Results for crystals that contain bismuth: mean nearest-neighbour distance and formation energy

The following table lists 12 crystals that contain bismuth together with their mean nearest-neighbour distance and formation energy, values that were obtained from PBEsol calculations carried out in VASP 6.6.1.

| crystal | structure | mean nearest-neighbour distance (Å) | formation energy (eV/atom) |
|---|---|---|---|
| InBi3N4 | I4/mmm | 2.413 | 0.5567 |
| Li2PbBiN | P4mm | 2.337 | -0.0418 |
| Ge2Bi2Te5 | Cm | 2.873 | -0.0974 |
| InBiTe2 | R-3m | 3.170 | -0.2354 |
| InBiSe2 | R-3m | 2.993 | -0.3764 |
| Cs2BiSbTe4 | C2/m | 3.259 | -0.5635 |
| Li9BiSb2 | Immm | 2.817 | -0.6246 |
| NaBiS2 | Fdd2 | 2.756 | -0.7545 |
| BaSrBi | I4/mmm | 3.428 | -0.7562 |
| Lu2BiP | P4/nmm | 2.694 | -0.8004 |
| NaBiF6 | R-3 | 2.054 | -2.1673 |
| La4BiSbO4 | P4/nmm | 2.602 | -2.7621 |

Within this set, InBi3N4 has the highest formation energy, at 0.5567 eV/atom, whereas La4BiSbO4 has the lowest formation energy, at -2.7621 eV/atom. No clear relation between the mean nearest-neighbour distance and the formation energy emerges from these results. The mean formation energy is -0.0184 eV/atom among the 3 crystals that contain indium and -0.9520 eV/atom among those that do not.